The following table contains the substitution energy, maximum gap near the Fermi level, change in volume per atom and distance to the site's neighbours of 13 lanthanum-doped crystals. These values were obtained by calculation with PBEsol, run in VASP.

```
crystal     crystal structure                      defect  substitution energy (eV)  max. gap near the Fermi level (eV)  change in volume (%)  mean distance to neighbours (Å)
ZrHfO4                     Pc  La-doped, cell of 24 atoms                     3.470                                3.88                   4.9                             2.37
ZrO2                 P4_2/nmc  La-doped, cell of 24 atoms                     2.825                                4.02                   4.8                             2.38
HfSiC2                   P3m1  La-doped, cell of 48 atoms                     2.816                                0.33                   1.5                             2.33
Y2O3                     R-3c  La-doped, cell of 30 atoms                     0.560                                4.21                   1.5                             2.41
BaH2                     Pnma  La-doped, cell of 24 atoms                     0.420                                2.28                  -4.0                             2.48
MgZn3O4                  P3m1  La-doped, cell of 32 atoms                     0.278                                0.92                   5.0                             2.23
MgZn2O3                  P3m1  La-doped, cell of 36 atoms                     0.216                                0.88                   4.3                             2.29
YSb               zinc blende  La-doped, cell of 32 atoms                    -0.104                                1.30                   0.8                             3.11
Ba2ZrTiO6               Fm-3m  La-doped, cell of 40 atoms                    -0.387                                2.56                  -0.6                             2.79
BaSrNiWO6               F-43m  La-doped, cell of 40 atoms                    -1.190                                0.79                  -0.2                             2.73
BaTiO3                   Amm2  La-doped, cell of 30 atoms                    -1.359                                2.00                  -2.6                             2.74
Ba2SrTi3O9               Amm2  La-doped, cell of 30 atoms                    -1.394                                2.02                  -1.9                             2.73
MgZnCd2O4                P3m1  La-doped, cell of 32 atoms                    -1.456                                0.23                   4.3                             2.26
```

On the whole, where the distance to the site's neighbours was larger, the change in volume per atom was smaller. This tendency did not hold for La-doped YSb and La-doped BaH2. Although La-doped YSb had the larger distance to the site's neighbours (3.11 Å against 2.48 Å), its change in volume per atom of 0.8 % was larger than the -4.0 % of La-doped BaH2. Another such case was found for La-doped ZrHfO4 and La-doped MgZnCd2O4. Of the two, La-doped ZrHfO4 had the larger distance to the site's neighbours, at 2.37 Å compared with 2.26 Å for La-doped MgZnCd2O4, but its change in volume per atom was larger, at 4.9 % against 4.3 %. Averaged over the 3 crystals that contain zinc, the distance to the site's neighbours was 2.26 Å, and over the remaining ones 2.61 Å.

Each defect was neutral, and its energy was defined for atoms exchanged with the pure elements.